Listed below are 11 crystals of space group C2/c together with their formation energy, band gap and effective electron mass. These quantities were computed with PBE, and the calculations were run in Quantum ESPRESSO 7.5.

```json
[
  {"crystal": "YMn2O4", "formation energy (eV/atom)": -2.1960, "band gap (eV)": 0.7, "electron mass (mₑ)": 1.16},
  {"crystal": "Zr3HfO8", "formation energy (eV/atom)": -3.4232, "band gap (eV)": 4.1, "electron mass (mₑ)": 0.87},
  {"crystal": "Li2HfO3", "formation energy (eV/atom)": -2.8146, "band gap (eV)": 4.5, "electron mass (mₑ)": 0.72},
  {"crystal": "Sc3AlInN5", "formation energy (eV/atom)": -1.2559, "band gap (eV)": 1.1, "electron mass (mₑ)": 0.65},
  {"crystal": "K2CO3", "formation energy (eV/atom)": -1.7986, "band gap (eV)": 3.8, "electron mass (mₑ)": 0.60},
  {"crystal": "Ag3PO4", "formation energy (eV/atom)": -1.0550, "band gap (eV)": 0.5, "electron mass (mₑ)": 0.59},
  {"crystal": "LiAuS2", "formation energy (eV/atom)": -0.4400, "band gap (eV)": 0.3, "electron mass (mₑ)": 0.55},
  {"crystal": "ZnH2SeO5", "formation energy (eV/atom)": -0.9605, "band gap (eV)": 2.8, "electron mass (mₑ)": 0.49},
  {"crystal": "Zn3P2O8", "formation energy (eV/atom)": -1.9291, "band gap (eV)": 3.5, "electron mass (mₑ)": 0.45},
  {"crystal": "Cs3GaP2", "formation energy (eV/atom)": -0.4047, "band gap (eV)": 1.1, "electron mass (mₑ)": 0.34},
  {"crystal": "ScInN2", "formation energy (eV/atom)": -0.7638, "band gap (eV)": 1.6, "electron mass (mₑ)": 0.20}
]
```

Of all the entries, YMn2O4 shows the largest effective electron mass (1.16 mₑ), while ScInN2 shows the smallest effective electron mass (0.20 mₑ). As a rule, though with some deviations, the crystals whose formation energy is higher are those whose effective electron mass is smaller. One deviation concerns Ag3PO4 and Zn3P2O8. The formation energy is higher for Ag3PO4, at −1.0550 eV/atom against −1.9291 eV/atom, but the effective electron mass of Ag3PO4, 0.59 mₑ, is larger than that of Zn3P2O8, 0.45 mₑ. On average, the effective electron mass is 0.70 mₑ for the 7 crystals that contain oxygen and 0.44 mₑ for the others.